**Lattice parameter a and effective hole mass of crystals of space group R-3c**

For this table I ran the unnamed code with r2SCAN on 13 crystals of space group R-3c and took their lattice parameter a and effective hole mass from the output.

| crystal | a (Å) | hole mass (mₑ) |
|---|---|---|
| AlInO3 | 5.172 | 5.66 |
| ScCoO3 | 5.179 | 1.87 |
| LiTaO3 | 5.181 | 1.73 |
| LaAlO3 | 5.368 | 1.64 |
| LuGaO3 | 5.388 | 1.43 |
| ScInO3 | 5.509 | 0.83 |
| TaAgO3 | 5.522 | 1.96 |
| Lu2O3 | 5.631 | 1.46 |
| LuScO3 | 5.637 | 0.87 |
| LuInO3 | 5.688 | 0.84 |
| LuYO3 | 5.823 | 0.93 |
| LaLuO3 | 5.961 | 0.97 |
| Lu2S3 | 6.715 | 0.55 |

As far as I can see, lattice parameter a tends to drop as effective hole mass rises in this set. I'd point out LaLuO3 and ScInO3 as a counterexample. LaLuO3 has an effective hole mass of 0.97 mₑ and ScInO3 one of 0.83 mₑ, while their lattice parameters a are 5.961 Å and 5.509 Å, so the lattice parameter a of LaLuO3 is larger.